Calculated density and volume per atom of crystals of the WC type

Below are 19 crystals of the WC type. Their density and volume per atom come from PBE calculations run in VASP. The mean atomic mass is read off the formula, so it does not depend on the calculations.

\begin{tabular}{lrrr}
\hline
crystal & density (g/cm³) & mean atomic mass (u) & volume per atom (Å³) \\
\hline
RbBa & 2.5 & 111 & 74.9 \\
BaBr & 4.6 & 109 & 38.9 \\
BaHf & 8.3 & 158 & 31.7 \\
CaBe & 1.6 & 25 & 25.5 \\
KF & 2.4 & 29 & 19.8 \\
TlRu & 13.7 & 153 & 18.5 \\
ScW & 10.3 & 114 & 18.5 \\
RuSn & 10.2 & 110 & 17.9 \\
BiC & 10.3 & 110 & 17.8 \\
PtGe & 12.7 & 134 & 17.4 \\
NbP & 6.4 & 62 & 16.0 \\
LiW & 10.0 & 95 & 15.8 \\
HfB & 10.4 & 95 & 15.1 \\
CaO & 3.3 & 28 & 14.2 \\
CuSi & 5.7 & 46 & 13.3 \\
AlNi & 5.7 & 43 & 12.6 \\
MnO & 5.3 & 35 & 11.1 \\
NbH & 7.4 & 47 & 10.5 \\
CuO & 6.8 & 40 & 9.7 \\
\hline
\end{tabular}

- The density and the mean atomic mass tend to go together. A higher density usually comes with a higher mean atomic mass.
- One case against the tendency: NbH has a density of 7.4 g/cm³ and RbBa one of 2.5 g/cm³, but the mean atomic mass of NbH (47 u) is lower than that of RbBa (111 u).
- Volume per atom: 74.9 Å³ for RbBa, 10.5 Å³ for NbH. This explains why RbBa is the less dense of the two although its atoms are heavier. Density is mass over volume, and here the volume wins.
- The density is highest for TlRu (13.7 g/cm³) and lowest for CaBe (1.6 g/cm³).